### Distance to the site's neighbours, change in volume per atom and substitution energy of arsenic-doped crystals

Each row of the table is one of 8 arsenic-doped crystals. The columns hold distance to the site's neighbours, change in volume per atom and substitution energy. These were obtained from calculations with PBEsol in VASP.

| crystal | crystal structure | defect | mean distance to neighbours (Å) | change in volume (%) | substitution energy (eV) |
|---|---|---|---|---|---|
| Si7Ge | R-3m | As-doped, +0.8% biaxial strain in the (0001) plane, cell of 32 atoms | 2.572 | 0.159 | -0.267 |
| NiSi3P4 | I-42m | As-doped, cell of 32 atoms | 2.361 | 0.818 | 1.539 |
| SiC | R3m | As-doped, cell of 40 atoms | 2.217 | 3.698 | 3.861 |
| Ga2InN3 | R3 | As-doped, cell of 24 atoms | 2.395 | 5.856 | 1.471 |
| Ni2MoSi3 | R3m | As-doped, cell of 24 atoms | 2.327 | 1.292 | 0.795 |
| PtSi | Pnma | As-doped, cell of 32 atoms | 2.679 | 1.052 | 1.271 |
| SiGe | Imm2 | As-doped, −1% biaxial strain in the (001) plane, cell of 32 atoms | 2.451 | 0.239 | 0.348 |
| Si | C2/m | As-doped, cell of 32 atoms | 2.414 | 0.203 | 0.472 |

The substitution energy and the change in volume per atom mostly rise together. Where the substitution energy is higher, the change in volume per atom is usually larger too. The tendency does not hold for every pair. For As-doped NiSi3P4, the substitution energy is higher than for As-doped Ni2MoSi3 (1.539 eV and 0.795 eV), but the change in volume per atom is smaller (0.818 % and 1.292 %). Of all crystals in the table, As-doped SiC has the highest substitution energy, with 3.861 eV. As-doped Si7Ge has the lowest, with -0.267 eV. The defects considered here are neutral. Atoms removed or added are exchanged with the pure elements.